For 11 crystals of space group R3m that contain tin, we calculated the elastic constant C11, density, Young's modulus and elastic constant C12 with PET-MAD-S 1.6 as implemented in UPET.

```
crystal,C11 (GPa),density (g/cm³),Young's modulus (GPa),C12 (GPa)
Si9GeSn6,109.8,4.22,82.5,38.1
GeSn6Pb9,58.9,7.23,37.6,27.5
TaSi8SnC10,411.9,4.74,348.7,97.2
Ge9Sn,102.6,5.29,81.7,35.9
GeSn5C4,187.7,6.57,138.5,63.9
SiSnPb3,61.7,7.14,40.5,29.2
Si4GeSn3,100.5,4.39,79.4,38.3
Hg3Pt2Sn,107.4,13.66,29.2,89.4
ZnSnBi2,68.1,7.22,44.2,27.5
Ge4Sn2Pb3C,85.1,6.84,60.1,37.8
Si6SnPb,125.9,4.28,95.6,46.7
```

The density mostly decreases as the Young's modulus increases, so a higher Young's modulus usually means a lower density. The tendency does not hold for TaSi8SnC10 and Si9GeSn6. Although TaSi8SnC10 has a higher Young's modulus, 348.7 GPa compared with 82.5 GPa, its density of 4.74 g/cm³ is higher than the 4.22 g/cm³ of Si9GeSn6. GeSn5C4 and Si4GeSn3 likewise run against the tendency. With 138.5 GPa, GeSn5C4 has a higher Young's modulus than Si4GeSn3, which has 79.4 GPa. Nevertheless, the density of GeSn5C4 is higher: 6.57 g/cm³ versus 4.39 g/cm³. Of all crystals listed, Hg3Pt2Sn has the highest density (13.66 g/cm³), while Si9GeSn6 has the lowest density (4.22 g/cm³). A mean density of 4.95 g/cm³ is found for the 5 crystals that contain silicon, while the other crystals average 7.80 g/cm³.